Computed volume per atom and density: crystals that contain ruthenium

This table holds calculated volume per atom and density of 8 crystals that contain ruthenium. Method: PBEsol, program: the unnamed code. Mean atomic mass is fixed by the formula, so it is not a result of these calculations.

| crystal | mean atomic mass (u) | volume per atom (Å³) | density (g/cm³) |
|---|---|---|---|
| RuW (R-3m) | 142 | 14.604 | 16.198 |
| NbRu (Cmmm) | 97 | 15.463 | 10.415 |
| AlRu3 (Pm-3n) | 83 | 13.732 | 9.982 |
| RuGe (Pnma) | 87 | 14.473 | 9.965 |
| PdRuSi (Amm2) | 79 | 13.667 | 9.541 |
| LaAl2RuO6 (R32) | 39 | 10.389 | 6.232 |
| Co2Ru3Si10 (I4/mmm) | 47 | 13.828 | 5.619 |
| ScAl2RuO6 (R3) | 30 | 9.740 | 5.046 |

The volume per atom and the mean atomic mass tend to rise together: a larger volume per atom mostly comes with a higher mean atomic mass. An exception: NbRu has a larger volume per atom than RuW (15.463 Å³ against 14.604 Å³), while its mean atomic mass is lower (97 u against 142 u).